Computed volume per atom and density for crystals of space group P3m1 that contain nitrogen

This memo covers 9 crystals of space group P3m1 that contain nitrogen. Their volume per atom and density come from r2SCAN calculations run in VASP 6.6.1 and are given in the table that follows. The mean atomic mass in the table is not a calculated result. It follows directly from the formula.

<table>
<tr><th>crystal</th><th>mean atomic mass (u)</th><th>volume per atom (Å³)</th><th>density (g/cm³)</th></tr>
<tr><td>TaNb5CN5</td><td>60.6</td><td>10.9</td><td>9.27</td></tr>
<tr><td>RuMoCN</td><td>55.8</td><td>10.1</td><td>9.18</td></tr>
<tr><td>YNbN2</td><td>52.5</td><td>12.3</td><td>7.07</td></tr>
<tr><td>NbWCN</td><td>75.7</td><td>10.8</td><td>11.66</td></tr>
<tr><td>CdSiSbN</td><td>69.1</td><td>21.2</td><td>5.40</td></tr>
<tr><td>Zr2CN</td><td>52.1</td><td>12.6</td><td>6.87</td></tr>
<tr><td>ZrTa3Nb4N8</td><td>69.9</td><td>10.8</td><td>10.74</td></tr>
<tr><td>ZrNb2Mo3N6</td><td>54.1</td><td>10.6</td><td>8.44</td></tr>
<tr><td>AlGaAsN</td><td>46.4</td><td>16.6</td><td>4.65</td></tr>
</table>

The table shows an inverse tendency between volume per atom and density. A larger volume per atom mostly comes with a lower density. When NbWCN and RuMoCN are compared, the tendency is reversed: NbWCN has the larger volume per atom, 10.8 Å³ against 10.1 Å³, yet its density is higher, 11.66 g/cm³ against 9.18 g/cm³. Why is NbWCN denser than RuMoCN when its volume per atom is larger? Its atoms are heavier on average, at 75.7 u compared with 55.8 u, and with density being mean atomic mass over volume per atom, the mass difference wins. The 5 crystals that contain niobium have a mean volume per atom of 11.1 Å³. The others average 15.1 Å³.